Crystals that contain oxygen: mean nearest-neighbour distance, density and minimum optical phonon frequency

Tabulated are calculated mean nearest-neighbour distance, density and minimum optical phonon frequency (PET-OMAD-S, UPET) for 13 crystals that contain oxygen.

| crystal | structure | mean nearest-neighbour distance (Å) | density (g/cm³) | min. optical phonon at Γ (cm⁻¹) |
|---|---|---|---|---|
| Sr2SnO4 | I4/mmm | 2.135 | 5.767 | 79.62 |
| Sr2CaMoO6 | I4/m | 2.079 | 4.991 | −85.52 |
| TiO2 | P4_2/nmc | 1.884 | 4.588 | −94.70 |
| ZnCdO2 | P3m1 | 2.043 | 6.285 | 64.08 |
| BeSO4 | I-4 | 1.504 | 2.436 | 177.45 |
| Na4IrO4 | I4/m | 2.080 | 4.884 | 151.80 |
| Sc3AlO | Pm-3m | 2.349 | 3.617 | 229.75 |
| SnSiO4 | Cmmm | 1.837 | 5.875 | 136.32 |
| NbWO4 | I-4m2 | 1.993 | 8.383 | 111.86 |
| WO3 | P4/ncc | 1.833 | 7.043 | −38.68 |
| TiSiO4 | P-6m2 | 1.666 | 1.888 | 10.65 |
| Al3Ga3WO12 | R3 | 1.891 | 6.097 | 150.12 |
| LaZnPO | P4/nmm | 2.420 | 5.964 | 43.56 |

No clear trend links the density to the minimum optical phonon frequency for these crystals. The table reports imaginary phonon frequencies as negative values. Any such value means the structure is not stable in this form.